Calculations with PBE+U, carried out in VASP 6.6.1, provide the volume per atom, formation energy and band gap on the k-point mesh of the 13 crystals that contain rubidium listed below. A gap below 0.1 eV counts as zero.

| crystal | structure | volume per atom (Å³) | formation energy (eV/atom) | gap on the k-point mesh (eV) |
|---|---|---|---|---|
| RbK7Mn2O6 | C2/m | 23.3 | -1.47 | 0.29 |
| Cs3RbV2F12 | P-4m2 | 21.0 | -3.19 | 2.08 |
| Rb2KFe2O4 | Cmcm | 19.7 | -1.57 | 0.68 |
| Rb3CoNiO4 | Cmcm | 18.5 | -1.39 | 1.99 |
| Rb2V4CrO13 | C2 | 18.1 | -2.30 | 1.02 |
| Rb2KFe2F7 | I4/mmm | 16.7 | -2.83 | 3.42 |
| RbZnCrF6 | Imma | 16.0 | -2.95 | 3.20 |
| RbLiFeO2 | C2/m | 15.7 | -1.67 | 2.14 |
| Rb4MnNi3F12 | R-3m | 15.6 | -2.74 | 4.46 |
| Rb2KNi2F7 | I4/mmm | 15.5 | -2.71 | 5.74 |
| Rb4VCu3F12 | I4/mmm | 15.3 | -2.58 | 0.00 |
| Rb2LiCo3F12 | C2/m | 15.1 | -2.58 | 1.94 |
| Rb2Ni6O7 | Pnnm | 13.0 | -1.12 | 1.65 |

From these data, no systematic connection between band gap on the k-point mesh and volume per atom can be identified. Of the crystals in the table, RbK7Mn2O6 has the largest volume per atom, at 23.3 Å³, and Rb2Ni6O7 has the smallest, at 13.0 Å³.